**Band gaps for a set of crystals that contain potassium**

Listed below are the band gaps of 10 crystals that contain potassium, as calculated with r2SCAN+D3(BJ) in VASP. These calculations start from structures that had already been relaxed with PBE. The column for mean atomic mass comes straight from the formula of each crystal, not from the calculations.

```
crystal      structure  mean atomic mass (u)  band gap (eV)
K2Hg3Ge2Te8         C2                 123.1           0.89
RbKSeBr6         I-4m2                  75.9           1.97
RbKSeBr6        P4/nmm                  75.9           1.97
RbKSeBr6      P4_2/mmc                  75.9           1.96
K2Hg3Ge2S8          C2                  72.1           1.86
KNaGeAs2          Ima2                  56.9           0.94
K2CuBiCl6        Fm-3m                  56.3           1.17
K4SbP2            Cmcm                  48.6           0.00
K8SbP5            Amm2                  42.1           0.00
K4P3              Cmcm                  35.6           0.00
```

Across the table, a higher mean atomic mass is mostly found in crystals whose band gap is larger. One exception is K2Hg3Ge2S8: its band gap is larger than that of K2Hg3Ge2Te8 (1.86 eV against 0.89 eV), yet its mean atomic mass is lower, at 72.1 u against 123.1 u. A mean band gap of 0.00 eV is found for the 3 crystals that contain phosphorus, and one of 1.54 eV for all others.